# Calculated maximum gap near the Fermi level and defect formation energy for point defects in crystals that contain arsenic

For 10 point defects in crystals that contain arsenic, maximum gap near the Fermi level and defect formation energy as calculated with PBE using Quantum ESPRESSO 7.5.

| crystal | crystal structure | defect | max. gap near the Fermi level (eV) | defect formation energy (eV) |
|---|---|---|---|---|
| AuAsO4 | C2/c | Au vacancy, cell of 35 atoms | 1.0 | 4.9 |
| AlAs | wurtzite | As interstitial, cell of 37 atoms | 0.7 | 3.8 |
| Ga2AsP | R3m | P-on-Ga antisite (next to 1 As and 3 P), cell of 28 atoms | 0.4 | 2.5 |
| Al2AsP | P3m1 | As-on-Al antisite (next to 1 As and 3 P), cell of 32 atoms | 0.4 | 2.3 |
| In3AsP2 | C222 | P vacancy (site 1 of 3), cell of 23 atoms | 0.4 | 2.3 |
| Al3Sb2As | P-4m2 | H interstitial, cell of 25 atoms | 0.6 | 1.5 |
| Ga2In2AsN3 | Pm | As vacancy, cell of 31 atoms | 0.3 | 1.4 |
| As4Se3S3 | – | As-on-S antisite (site 2 of 3), sheet, cell of 30 atoms | 0.7 | 1.1 |
| AlGa4As2P3 | Imm2 | P-on-As antisite, cell of 30 atoms | 1.1 | −0.2 |
| B2SbAs | P-4m2 | O interstitial, cell of 33 atoms | 0.7 | −0.9 |

Between maximum gap near the Fermi level and defect formation energy there is no clear trend in these data. Defect formation energy ranges from −0.9 eV for the O interstitial in B2SbAs to 4.9 eV for the Au vacancy in AuAsO4.